We collect here the elastic constant C13, density, transverse speed of sound and Young's modulus of 6 crystals of space group P3m1. r2SCAN calculations in the unnamed plane-wave code provide every value.

| crystal | C13 (GPa) | density (g/cm³) | transverse speed of sound (km/s) | Young's modulus (GPa) |
|---|---|---|---|---|
| Al2CuAu | 92.5 | 8.57 | 1.8 | 79 |
| ZrTiVN3 | 206.1 | 6.39 | 5.1 | 421 |
| Ta2NbSiC4 | 150.4 | 8.39 | 3.2 | 232 |
| TiAl2Pt | 86.8 | 7.87 | 2.7 | 152 |
| HfMoSi | 128.9 | 9.44 | 2.1 | 116 |
| MgHgTeSe | 27.4 | 5.78 | 1.6 | 39 |

On the whole, the Young's modulus grows with the elastic constant C13: where the elastic constant C13 is higher, the Young's modulus is mostly higher too. Compare Al2CuAu with TiAl2Pt: the elastic constant C13 of Al2CuAu, 92.5 GPa, exceeds that of TiAl2Pt, 86.8 GPa, yet the Young's modulus of Al2CuAu, 79 GPa, is lower than the 152 GPa of TiAl2Pt.